**Band gaps of crystals that contain lead**

The following table covers 15 crystals that contain lead and gives their band gaps as calculated with PBEsol in the unnamed code. The calculations do not produce the mean atomic mass. The formula determines it. The band gaps here come from PBEsol, which usually gives values smaller than measured ones.

```
crystal    structure  mean atomic mass (u)  band gap (eV)
PbAu2    cubic Laves                 200.4           0.00
SrPb3     Cu3Au type                 177.3           0.00
PbTe            Pnma                 167.4           0.00
Pb2Se          Pn-3m                 164.5           0.00
PbI2            R-3m                 153.7           2.17
PbSe       CsCl type                 143.1           0.00
PbSe              Cm                 143.1           1.61
PbSe     zinc blende                 143.1           0.53
PbSe         WC type                 143.1           0.00
PbS             P4mm                 119.6           0.00
Ca2Pb          Fm-3m                  95.8           0.62
PbClF         P4/nmm                  87.2           3.35
PbO2       CdI2 type                  79.7           0.71
PbZrO3         Pm-3m                  69.3           2.34
PbZrO3          Pbam                  69.3           2.68
```

For the 3 crystals that contain oxygen, the band gap averages 1.91 eV. The rest average 0.69 eV. The band gap and the mean atomic mass mostly move in opposite directions across the table. PbI2 and PbS go the other way. PbI2 has the larger band gap, 2.17 eV against 0.00 eV, and still its mean atomic mass is higher, 153.7 u against 119.6 u.